**The change in volume per atom, distance to the site's neighbours and substitution energy of point defects in crystals that contain titanium**

This section collects the change in volume per atom, distance to the site's neighbours and substitution energy of 10 point defects in crystals that contain titanium. Every value was obtained from PBE calculations carried out in the unnamed plane-wave code.

| crystal | crystal structure | defect | change in volume (%) | mean distance to neighbours (Å) | substitution energy (eV) |
|---|---|---|---|---|---|
| Hf2Ti4C3N3 | C2 | S-doped, cell of 36 atoms | 2.92 | 2.40 | 1.9 |
| Ti3WSi8 | Amm2 | Sn-doped, cell of 48 atoms | 1.67 | 2.70 | 1.5 |
| HfTiCN | R3m | Mo-doped, cell of 28 atoms | −1.21 | 2.24 | 2.1 |
| Ti5SnN6 | C2/m | Pb-doped, cell of 24 atoms | 14.22 | 2.67 | 6.5 |
| Ti4O5 | I4/m | F-doped, cell of 36 atoms | 1.10 | 2.31 | 1.4 |
| Ti3VSi2Ge2 | Pmmm | Sn-doped, cell of 32 atoms | 1.57 | 2.86 | 1.0 |
| BaSrTi2O6 | P4mm | Fe-doped, cell of 30 atoms | −1.11 | 1.97 | 6.4 |
| ZrTi2C3 | P-3m1 | B-doped, cell of 24 atoms | 0.91 | 2.30 | 1.1 |
| ZrTiPb2O6 | P4mm | N-doped, cell of 40 atoms | 0.33 | 2.05 | 5.2 |
| TiNb3N4 | Imm2 | V-doped, cell of 32 atoms | −0.61 | 2.18 | 0.7 |

Among all entries, the largest change in volume per atom is found for Pb-doped Ti5SnN6 and the smallest change in volume per atom for Mo-doped HfTiCN, with values of 14.22 % and −1.21 % respectively. Sorting the crystals by change in volume per atom reveals a general tendency for the distance to the site's neighbours to be larger where the change in volume per atom is larger. Comparing S-doped Hf2Ti4C3N3 with Sn-doped Ti3VSi2Ge2 shows a departure from the tendency: S-doped Hf2Ti4C3N3 has the larger change in volume per atom (2.92 % versus 1.57 %) but the smaller distance to the site's neighbours (2.40 Å versus 2.86 Å).

Here the defects carry no charge, and each energy refers to exchange of atoms with the pure elements.